The table lists gap between filled and empty levels, outward shift of the neighbours, maximum atomic spin moment and maximum shift of a host atom for 8 point defects in crystals that contain nickel. All values were calculated with rev-vdW-DF2 in VASP.

<table>
<tr><th>crystal</th><th>crystal structure</th><th>defect</th><th>gap between filled and empty levels (eV)</th><th>mean outward shift of neighbours (Å)</th><th>max. spin moment of an atom (μB)</th><th>max. shift of a host atom (Å)</th></tr>
<tr><td>Ni2SbPS6</td><td>P31m</td><td>Sb-on-Ni antisite, cell of 30 atoms</td><td>0.000</td><td>0.3</td><td>0.480</td><td>0.38</td></tr>
<tr><td>NiI2</td><td>R-3m</td><td>I vacancy, cell of 23 atoms</td><td>0.000</td><td>0.2</td><td>1.161</td><td>0.21</td></tr>
<tr><td>NiPO3</td><td>C2/m</td><td>O vacancy (site 2 of 2), cell of 29 atoms</td><td>0.440</td><td>0.1</td><td>1.547</td><td>1.33</td></tr>
<tr><td>NiIBr</td><td>R3m</td><td>I-on-Br antisite, cell of 24 atoms</td><td>0.105</td><td>0.0</td><td>1.231</td><td>0.06</td></tr>
<tr><td>NiSnCl2O2</td><td>Pmm2</td><td>Cl vacancy (next to 2 Ni), cell of 23 atoms</td><td>0.056</td><td>0.0</td><td>1.487</td><td>0.18</td></tr>
<tr><td>MnNiP2S6</td><td>C2</td><td>S vacancy (site 2 of 3), cell of 29 atoms</td><td>0.038</td><td>−0.2</td><td>4.054</td><td>0.33</td></tr>
<tr><td>NiPS3</td><td>C2/m</td><td>Ni-on-S antisite (site 2 of 2), cell of 30 atoms</td><td>0.173</td><td>−0.3</td><td>1.023</td><td>0.53</td></tr>
<tr><td>NiH2O2</td><td>P-3m1</td><td>O vacancy, +0.75% biaxial strain in the (0001) plane, cell of 44 atoms</td><td>0.500</td><td>−1.1</td><td>1.597</td><td>1.05</td></tr>
</table>

Mostly, the gap between filled and empty levels is smaller in crystals whose outward shift of the neighbours is larger. The tendency does not always hold. For the O vacancy in NiPO3, the outward shift of the neighbours is larger than for the S vacancy in MnNiP2S6 (0.1 Å against −0.2 Å), and still its gap between filled and empty levels is larger (0.440 eV against 0.038 eV).